Elastic constant C33, formation energy, transverse speed of sound and elastic constant C13: results for crystals that contain arsenic

The table below lists elastic constant C33, formation energy, transverse speed of sound and elastic constant C13 for 7 crystals that contain arsenic, calculated with WC in GPAW 26.7.0.

```
crystal            C33 (GPa)  formation energy (eV/atom)  transverse speed of sound (km/s)  C13 (GPa)
AlB2AsP2 (I-4m2)         248                       −0.18                               5.1      74.78
AlGaB2As4 (P-42m)        186                        0.00                               3.6      63.55
Al3AsP2 (I-4m2)          121                       −0.55                               3.9      62.53
Ga5As4P (I-4)            114                       −0.32                               2.9      53.97
Al2SbAs (P-4m2)           92                       −0.27                               2.9      47.01
Al3As2P (P3m1)           149                       −0.50                               3.6      41.17
AlAs (wurtzite)          147                       −0.45                               3.2      36.82
```

In most pairs of crystals, the one with the higher transverse speed of sound also has the higher elastic constant C33. Al3AsP2 and AlGaB2As4 run against this tendency. Al3AsP2 has the higher transverse speed of sound, 3.9 km/s against 3.6 km/s, yet its elastic constant C33 is lower: 121 GPa against 186 GPa. Of the crystals, 4 contain phosphorus. Their transverse speed of sound averages 3.9 km/s, against 3.2 km/s for the remainder.